## Calculated values of degree of spin polarisation near the Fermi level and Fermi velocity: crystals with the rock-salt structure

Calculated degree of spin polarisation near the Fermi level and Fermi velocity are given below for 7 crystals with the rock-salt structure. All values were obtained with r2SCAN using GPAW 26.7.0.

```
crystal	degree of spin polarisation (%)	mean Fermi velocity (×10⁵ m/s)
CoH	58.41	4.1
CrN	70.62	2.6
VCl	77.71	3.9
FeTe	79.99	1.8
FeSe	85.98	1.8
FeS	96.63	2.2
CoO	99.74	0.9
```

The degree of spin polarisation near the Fermi level ranges from 58.41 % for CoH to 99.74 % for CoO. On the whole, the degree of spin polarisation near the Fermi level tends to be lower where the Fermi velocity is higher. The tendency does not hold for FeS and FeTe. Although FeS has a higher Fermi velocity (2.2 ×10⁵ m/s, against 1.8 ×10⁵ m/s for FeTe), its degree of spin polarisation near the Fermi level of 96.63 % is higher than the 79.99 % of FeTe. Along the series FeS 96.63 %, FeSe 85.98 %, FeTe 79.99 %, in which one element is replaced by the next down its group, the degree of spin polarisation near the Fermi level falls at each step.